**Crystals of space group Pm-3m that contain carbon: densities of states near the Fermi level**

For 19 crystals of space group Pm-3m that contain carbon we calculated the densities of states near the Fermi level with LDA in FLEUR MaX-R8.1, and the table collects those values. We took the structures as relaxed with PBEsol and then ran the calculations on them. The mean atomic mass column is just worked out from the formula of each crystal.

\begin{tabular}{lrr}
\hline
crystal & DOS within 0.2 eV of the Fermi level (states/eV per atom) & mean atomic mass (u) \\
\hline
Ta3AlC & 1.33 & 116.37 \\
TaV3C4 & 0.54 & 47.73 \\
Zr3NbC4 & 0.23 & 51.83 \\
HfCo3C & 0.97 & 73.46 \\
Zr4C3N & 0.20 & 51.87 \\
Zr3TaC4 & 0.22 & 62.83 \\
Cr4C3N & 1.11 & 32.25 \\
Zr4CN3 & 0.30 & 52.37 \\
Zr3HfC4 & 0.14 & 62.53 \\
Ni3AgC & 0.99 & 59.19 \\
Ti4C3N & 0.22 & 30.19 \\
Mn3AlC & 0.82 & 40.76 \\
Sc3PbC & 0.51 & 70.82 \\
Sc3AlC & 0.25 & 34.77 \\
In4C3N & 0.54 & 63.66 \\
CdNi3C & 0.81 & 60.10 \\
Ti3AlC & 0.59 & 36.52 \\
Nb4CN3 & 0.50 & 53.21 \\
Zr3VC4 & 0.34 & 46.58 \\
\hline
\end{tabular}

The density of states near the Fermi level spans from 0.14 states/eV per atom for Zr3HfC4 up to 1.33 states/eV per atom for Ta3AlC. Mean atomic mass and density of states near the Fermi level don't seem to be connected in any clear way for these crystals. Take Zr3VC4 0.34 states/eV per atom, Zr3NbC4 0.23 states/eV per atom, Zr3TaC4 0.22 states/eV per atom. Only one element changes, down the group, and the density of states near the Fermi level drops step by step.